# Films that contain palladium compared by mean nearest-neighbour distance and surface energy

The table below holds calculated values of mean nearest-neighbour distance and surface energy for 9 films that contain palladium. All of them come from PET-OMAD-S runs in UPET.

```
crystal            crystal structure    film  mean nearest-neighbour distance (Å)  surface energy (J/m²)
PdPtSi2(010)                  Pmc2_1  18.3 Å                                2.406                  2.120
PdPtSi(010)                     Amm2   3.7 Å                                2.337                  1.987
GaPd2(001)                      Pnma  15.6 Å                                2.520                  1.612
Pd2SiGe(010)                  Pmc2_1  18.8 Å                                2.442                  1.632
Pd2Ir2SiGe(11-20)               P3m1   8.2 Å                                2.448                  1.634
PdPtSbI(11-20)                  P3m1   6.3 Å                                2.662                  0.428
Rb2Pd3Se4(010)                  Fddd   8.3 Å                                2.637                  0.704
PdIr2(100)                    I4/mmm   6.9 Å                                2.602                  2.725
PdPtTe4(001)                  P2_1/c  13.3 Å                                2.690                  0.329
```

The mean nearest-neighbour distance ranges from 2.337 Å for PdPtSi(010) to 2.690 Å for PdPtTe4(001). A higher surface energy tends to go with a smaller mean nearest-neighbour distance. PdIr2(100) and Pd2SiGe(010) go against this tendency: PdIr2(100) has the higher surface energy (2.725 J/m² against 1.632 J/m²), yet its mean nearest-neighbour distance is larger (2.602 Å against 2.442 Å).